I calculated the minimum direct gaps of 7 crystals that contain aluminium with PBE+D3(BJ), using GPAW, and collected the results in the table below. I took the crystal structures as relaxed with PBEsol and did not relax them again. Note on the mean atomic mass: it is derived from the formula, not from the calculations.

```
crystal,minimum direct gap (eV),mean atomic mass (u)
Al2S3 (Cc),2.96,30.03
MgAlGa3CdO8 (R3m),2.60,35.78
GaAlP2 (P3m1),1.70,39.66
Al4SbAs2P (Pmm2),0.95,51.31
GaAlAs2 (P3m1),0.80,61.64
Al3Sb2As (P3m1),0.45,66.56
GaAlSb2 (P3m1),0.24,85.06
```

Of all the crystals here, Al2S3 has the largest minimum direct gap (2.96 eV) and GaAlSb2 the smallest minimum direct gap (0.24 eV). In this table the minimum direct gap runs against the mean atomic mass in strict order: no crystal is out of place. The 3 crystals that contain antimony have a mean minimum direct gap of 0.55 eV, the others one of 2.02 eV.